## Table of basal-plane lattice thermal conductivities at 300 K for crystals of space group R3m

Below are 18 crystals of space group R3m with their basal-plane lattice thermal conductivities at 300 K. The values come from calculations with PET-OMAD-S, run in UPET. The mean atomic mass is not a calculated result. It follows from the formula.

| crystal | mean atomic mass (u) | basal-plane lattice thermal conductivity at 300 K (W/(m K)) |
|---|---|---|
| SiC | 20 | 438 |
| ScGaN2 | 36 | 67 |
| Si3Ge | 39 | 66 |
| GaN | 42 | 157 |
| InGaZnO4 | 45 | 21 |
| AlGa3InP5 | 51 | 35 |
| AlGaAsP | 51 | 41 |
| GaInN2 | 53 | 68 |
| AlGa2In2P5 | 55 | 31 |
| AlInAsP | 62 | 31 |
| AlIn4P5 | 64 | 33 |
| InN | 64 | 77 |
| Zn5Se4S | 67 | 15 |
| Al5Sb4As | 70 | 27 |
| AlTlAsP | 84 | 17 |
| AlInSbAs | 85 | 16 |
| Cd5Se4S | 91 | 6 |
| Ga5Sb4As | 91 | 17 |

SiC has the highest basal-plane lattice thermal conductivity at 300 K in the table, 438 W/(m K). Cd5Se4S has the lowest basal-plane lattice thermal conductivity at 300 K, 6 W/(m K). The basal-plane lattice thermal conductivity at 300 K and the mean atomic mass tend to run opposite. A higher basal-plane lattice thermal conductivity at 300 K usually comes with a lower mean atomic mass. An exception is InN. It has a higher basal-plane lattice thermal conductivity at 300 K than InGaZnO4 (77 W/(m K) and 21 W/(m K)), yet a higher mean atomic mass (64 u and 45 u). Along AlGaAsP 41 W/(m K), AlInAsP 31 W/(m K), AlTlAsP 17 W/(m K), one element is replaced by the next one down its group. The basal-plane lattice thermal conductivity at 300 K goes down each time.